Calculated shear modulus, volume per atom and density of crystals that contain hafnium

We look at 16 crystals that contain hafnium. The table gives their shear modulus, volume per atom and density. The values were calculated in UPET 0.3.1 with PET-OMat-S. The mean atomic mass was worked out from the formula. It is not a result of the calculations.

```
crystal,structure,shear modulus (GPa),mean atomic mass (u),volume per atom (Å³),density (g/cm³)
HfV2O6,C222,10.1,42,20.685,3.4
Hf3Ta2Si,P6_3/mmc,57.5,154,20.130,12.7
HfV,WC type,7.9,115,18.323,10.4
Zr3HfSi4Ge4,C222,80.5,71,17.438,6.8
Hf2NiRu,Immm,53.2,129,16.601,12.9
HfWO5,C2/m,70.1,63,14.516,7.2
Hf3CoNi2P3,Amm2,72.6,89,13.947,10.6
HfTiCo2Si2,P2_1/m,93.9,67,13.769,8.0
HfCoNi,Imma,73.4,99,13.585,12.1
HfNbO4,P2_12_12,66.7,56,12.400,7.5
Hf2CN,P4/mmm,175.6,96,12.098,13.1
HfNbO4,Pc,87.9,56,11.535,8.0
Hf2Ta3N5,R-3m,85.4,97,11.114,14.5
HfTiNbN3,Imm2,124.6,60,10.854,9.2
HfTaVN3,P3m1,109.1,75,10.477,11.9
HfTi2N3,P-3m1,147.2,53,10.361,8.4
```

The shear modulus and the volume per atom mostly move in opposite ways. A crystal with a higher shear modulus usually has a smaller volume per atom. Compare Zr3HfSi4Ge4 and HfNbO4 (P2_12_12). The shear modulus is higher for Zr3HfSi4Ge4, 80.5 GPa against 66.7 GPa. Still, the volume per atom of Zr3HfSi4Ge4 is larger, 17.438 Å³ against 12.400 Å³. Split the table in two. The 5 crystals that contain nitrogen have a mean shear modulus of 128.4 GPa. The rest have 61.3 GPa. The shear modulus ranges from 7.9 GPa for HfV to 175.6 GPa for Hf2CN.